# Calculated transverse speed of sound, elastic constant C13 and estimated Vickers hardness of crystals that contain silicon

Here are 13 crystals that contain silicon with their transverse speed of sound, elastic constant C13 and estimated Vickers hardness. Every value comes from a PBEsol calculation run in CP2K 2026.2.

| crystal | structure | transverse speed of sound (km/s) | C13 (GPa) | estimated Vickers hardness (GPa) |
|---|---|---|---|---|
| SiGe | P3m1 | 3.63 | 28.4 | 8 |
| SiGe2 | P3m1 | 3.49 | 29.4 | 8 |
| SiSn3 | P-4m2 | 2.28 | 31.2 | 4 |
| Si11Ge3 | R3m | 4.48 | 36.2 | 9 |
| Si5Sn | P3m1 | 3.79 | 37.5 | 7 |
| Si5Ge | P3m1 | 4.58 | 39.1 | 9 |
| SiGe9 | I-4m2 | 3.04 | 41.4 | 7 |
| SiGe3 | P-4m2 | 3.36 | 45.1 | 8 |
| Si7Sn | P-4m2 | 4.20 | 54.9 | 8 |
| Si7Ge | P-4m2 | 4.71 | 58.0 | 9 |
| Si5C | P3m1 | 4.83 | 63.4 | 9 |
| SiC2 | P3m1 | 7.99 | 71.0 | 31 |
| SiC3 | P-4m2 | 8.98 | 135.0 | 40 |

SiC3 has the highest elastic constant C13 in the table, at 135.0 GPa, and SiGe the lowest, at 28.4 GPa. The transverse speed of sound generally follows the elastic constant C13. Crystals with a higher elastic constant C13 mostly show a higher transverse speed of sound, even if not all of them do.

Compare SiGe3 with Si11Ge3. SiGe3 has a higher elastic constant C13, 45.1 GPa against 36.2 GPa, and still its transverse speed of sound, at 3.36 km/s, is lower than that of Si11Ge3, at 4.48 km/s. Split the table in two. The 3 crystals that contain carbon average 89.8 GPa in elastic constant C13, the others 40.1 GPa.